Below you will find 12 crystals that contain oxygen. Their volume per atom and density were calculated with PET-MAD-S 1.6, and UPET 0.3.1 was the program used. Strictly speaking, the mean atomic mass is not a result of these calculations but a value that follows from the formula.

\begin{tabular}{lrrrr}
\hline
crystal & structure & mean atomic mass (u) & volume per atom (Å³) & density (g/cm³) \\
\hline
ZnBe3O4 & I-42m & 19.6 & 7.923 & 4.10 \\
Ga2O3 & Cc & 37.5 & 13.254 & 4.70 \\
SrTiO3 & P6\_3/mmc & 36.7 & 12.318 & 4.95 \\
Ba3ZrTi2O9 & Cmm2 & 49.5 & 13.639 & 6.03 \\
ScGa2InO6 & R3 & 39.5 & 10.806 & 6.07 \\
BaSr2Nb3O9 & P4/mmm & 49.0 & 13.376 & 6.09 \\
ZrNbO4 & R-3m & 41.4 & 10.612 & 6.47 \\
La2CdSnO6 & P2\_1/c & 60.5 & 14.201 & 7.07 \\
WO3 & P2\_1/c & 58.0 & 13.557 & 7.10 \\
Zr3HfO8 & Amm2 & 48.3 & 11.256 & 7.13 \\
SnPbO2 & R3m & 89.5 & 18.513 & 8.03 \\
Ta2Pb2O7 & Fd-3m & 80.8 & 14.014 & 9.57 \\
\hline
\end{tabular}

Among these crystals, Ta2Pb2O7 has the highest density (9.57 g/cm³). The lowest value, 4.10 g/cm³, is found for ZnBe3O4. Next, compare density and mean atomic mass. In this table, a higher density usually goes along with a higher mean atomic mass.

Exceptions do occur, such as ZrNbO4 compared with Ba3ZrTi2O9. With 6.47 g/cm³ against 6.03 g/cm³, ZrNbO4 has the higher density, but its mean atomic mass (41.4 u) is lower than that of Ba3ZrTi2O9 (49.5 u). Since density is mean atomic mass divided by volume per atom, heavier atoms can be outweighed by a larger volume. That is what happens for Ba3ZrTi2O9: its volume per atom is 13.639 Å³, against 10.612 Å³ for ZrNbO4, so it ends up less dense despite its heavier atoms. Likewise, comparing Zr3HfO8 and La2CdSnO6 shows that the tendency does not always hold. The density is higher for Zr3HfO8 (7.13 g/cm³) than for La2CdSnO6 (7.07 g/cm³), but the mean atomic mass is lower for Zr3HfO8 (48.3 u) than for La2CdSnO6 (60.5 u).